Computed values of distance to the site's neighbours and change in volume per atom for point defects in crystals that contain indium

I used SevenNet with SevenNet-l3i5 to calculate the distance to the site's neighbours and change in volume per atom for 8 point defects in crystals that contain indium. The table gives the values I obtained.

```
crystal        crystal structure                                                               defect  mean distance to neighbours (Å)  change in volume (%)
ScInSi2O7                     C2                                           Sb-doped, cell of 33 atoms                            2.002                 4.039
Al3In                       R-3m  Pb-doped, −1.5% biaxial strain in the (111) plane, cell of 36 atoms                            3.081                 1.141
Al3Ga2InN6                  P3m1                                           Fe-doped, cell of 36 atoms                            2.011                 0.588
Sc2InN3                     Immm                                            C-doped, cell of 30 atoms                            2.298                 0.426
In                           hcp                                                             4.17% Cd                            3.369                -0.346
VInC2                       P3m1                                                              6.25% N                            1.877                -0.451
Al2GaInSb2As2                 Pm                       25% S, +1.2% biaxial strain in the (001) plane                            2.666                -0.603
Al3InN4                     P3m1                                           Zn-doped, cell of 32 atoms                            2.019                -2.228
```

I could not find any clear relation between the change in volume per atom and the distance to the site's neighbours in this table.